**Mean nearest-neighbour distance and density of states near the Fermi level across crystals of two elements**

In this section we look at 16 crystals of two elements, whose mean nearest-neighbour distance and density of states near the Fermi level were calculated with r2SCAN+rVV10 in VASP and are given in the table below. We should add that the mean atomic mass does not come from the calculations, since it is fixed by the chemical formula alone.

```json
[
  {"crystal": "NiSe", "structure": "P4/nmm", "mean nearest-neighbour distance (Å)": 2.33, "mean atomic mass (u)": 68.8, "DOS within 0.2 eV of the Fermi level (states/eV per atom)": 1.3},
  {"crystal": "TiRh7", "structure": "Fm-3m", "mean nearest-neighbour distance (Å)": 2.69, "mean atomic mass (u)": 96.0, "DOS within 0.2 eV of the Fermi level (states/eV per atom)": 0.8},
  {"crystal": "MnRh", "structure": "CsCl type", "mean nearest-neighbour distance (Å)": 2.61, "mean atomic mass (u)": 78.9, "DOS within 0.2 eV of the Fermi level (states/eV per atom)": 0.8},
  {"crystal": "InPt3", "structure": "Cu3Au type", "mean nearest-neighbour distance (Å)": 2.83, "mean atomic mass (u)": 175.0, "DOS within 0.2 eV of the Fermi level (states/eV per atom)": 0.7},
  {"crystal": "ScPt3", "structure": "Cu3Au type", "mean nearest-neighbour distance (Å)": 2.81, "mean atomic mass (u)": 157.5, "DOS within 0.2 eV of the Fermi level (states/eV per atom)": 0.7},
  {"crystal": "Pd5B", "structure": "I4/mmm", "mean nearest-neighbour distance (Å)": 2.24, "mean atomic mass (u)": 90.5, "DOS within 0.2 eV of the Fermi level (states/eV per atom)": 0.6},
  {"crystal": "MoSi", "structure": "P2_13", "mean nearest-neighbour distance (Å)": 2.43, "mean atomic mass (u)": 62.0, "DOS within 0.2 eV of the Fermi level (states/eV per atom)": 0.6},
  {"crystal": "TaPd2", "structure": "Immm", "mean nearest-neighbour distance (Å)": 2.77, "mean atomic mass (u)": 131.3, "DOS within 0.2 eV of the Fermi level (states/eV per atom)": 0.6},
  {"crystal": "PtTe2", "structure": "CdI2 type", "mean nearest-neighbour distance (Å)": 2.70, "mean atomic mass (u)": 150.1, "DOS within 0.2 eV of the Fermi level (states/eV per atom)": 0.4},
  {"crystal": "MoS2", "structure": "P6_3mc", "mean nearest-neighbour distance (Å)": 2.42, "mean atomic mass (u)": 53.4, "DOS within 0.2 eV of the Fermi level (states/eV per atom)": 0.4},
  {"crystal": "YCd3", "structure": "Fm-3m", "mean nearest-neighbour distance (Å)": 3.07, "mean atomic mass (u)": 106.5, "DOS within 0.2 eV of the Fermi level (states/eV per atom)": 0.3},
  {"crystal": "InCu3", "structure": "Cu3Au type", "mean nearest-neighbour distance (Å)": 2.69, "mean atomic mass (u)": 76.4, "DOS within 0.2 eV of the Fermi level (states/eV per atom)": 0.3},
  {"crystal": "RuB2", "structure": "Pmmn", "mean nearest-neighbour distance (Å)": 1.93, "mean atomic mass (u)": 40.9, "DOS within 0.2 eV of the Fermi level (states/eV per atom)": 0.2},
  {"crystal": "ScBi", "structure": "rock salt", "mean nearest-neighbour distance (Å)": 3.00, "mean atomic mass (u)": 127.0, "DOS within 0.2 eV of the Fermi level (states/eV per atom)": 0.2},
  {"crystal": "GeSe2", "structure": "CdI2 type", "mean nearest-neighbour distance (Å)": 2.56, "mean atomic mass (u)": 76.9, "DOS within 0.2 eV of the Fermi level (states/eV per atom)": 0.1},
  {"crystal": "Ge3Pb", "structure": "P-6m2", "mean nearest-neighbour distance (Å)": 2.51, "mean atomic mass (u)": 106.3, "DOS within 0.2 eV of the Fermi level (states/eV per atom)": 0.1}
]
```

The table suggests that the mean atomic mass generally follows the mean nearest-neighbour distance: crystals whose mean nearest-neighbour distance is larger mostly have a mean atomic mass that is higher too. Looking closely, InCu3 and Ge3Pb do not fit the pattern. The mean nearest-neighbour distance is 2.69 Å for InCu3 and 2.51 Å for Ge3Pb, while the mean atomic mass is 76.4 u for InCu3 and 106.3 u for Ge3Pb, so the mean atomic mass of InCu3 is lower.

The crystals MoSi and Pd5B also go against the tendency. With 2.43 Å against 2.24 Å, MoSi has the larger mean nearest-neighbour distance of the two, but its mean atomic mass (62.0 u) is lower than the 90.5 u of Pd5B. In the table, YCd3 has the largest mean nearest-neighbour distance and RuB2 the smallest, with values of 3.07 Å and 1.93 Å respectively. A similar mean nearest-neighbour distance does not guarantee a similar mean atomic mass. For PtTe2 and InCu3 the mean nearest-neighbour distance is 2.70 Å and 2.69 Å, but the mean atomic mass is 150.1 u and 76.4 u.